**Point defects in crystals that contain copper: density of states near the Fermi level, distance to the site's neighbours and change in volume per atom**

Take 14 point defects in crystals that contain copper. Their density of states near the Fermi level, distance to the site's neighbours and change in volume per atom were worked out with LDA in CP2K, and that is what the table shows.

```
crystal,crystal structure,defect,DOS within 0.4 eV of the Fermi level (states/eV per atom),mean distance to neighbours (Å),change in volume (%)
Al2Cu,I4/mcm,25% Ti,0.42,2.6327,6.0
Zr3Cu4Si2,P-62m,25% As,0.39,2.4742,0.5
CuAsS,Pnma,"Br-doped, cell of 24 atoms",0.18,2.5807,2.9
MgCu2O3,Pmmn,8.33% N,0.34,2.0442,-0.9
AlCuSe2,Amm2,"In-doped, cell of 36 atoms",0.19,2.7403,2.0
Al7Cu,C2/m,"14.3% Si, −3.6% biaxial strain in the (001) plane",0.35,2.7254,-1.1
In4CuAg,I422,25% Ge,0.32,3.1936,-4.2
Mg6CuSn,Amm2,16.7% In,0.34,3.1073,0.9
MgCuPI,Pmm2,25% Te,0.36,2.6648,4.2
LaCu2Ge2,I4/mmm,10% Si,0.25,2.3710,-0.5
NiCuSb2,P-3m1,16.7% Al,0.41,2.6918,2.7
ZnCuO2,P3m1,25% Ga,0.56,1.8654,0.7
Zr2CuSb3,P-4m2,"Sn-doped, cell of 24 atoms",0.56,2.8448,0.1
Ga2Cu,P4/mmm,25% Al,0.24,2.6345,0.0
```

As far as this table goes, the density of states near the Fermi level and the change in volume per atom have no clear connection.